For 12 crystals of space group P1, we calculated the Young's modulus, band gap and refractive index. The calculations used PBEsol and were carried out in the unnamed plane-wave code.

```
crystal      Young's modulus (GPa)  band gap (eV)  long-wavelength refractive index
TiSiGeSnO8                      27            3.3                             1.669
Ge3Se4O2                        45            1.3                             2.852
Li2AlInSeS3                     47            2.6                             2.238
AlAgSiTe3Se                     48            1.2                             3.153
ScAlCu2SeS3                     52            1.5                             2.908
Zn3Be2CdTe6                     66            1.7                             2.920
TiGe3N4O2                      117            2.9                             2.132
SiGe3N4O2                      160            3.2                             1.985
Y5In3O12                       160            3.0                             2.146
Zr2HfSi3N8                     189            2.5                             2.652
ZrHf2Si3N8                     190            2.6                             2.622
AlGa3In2N6                     225            1.3                             2.527
```

In this table, the refractive index and the Young's modulus show no clear relation. Split the table in two. The 5 crystals that contain nitrogen average 176 GPa in Young's modulus, and the remaining ones average 64 GPa.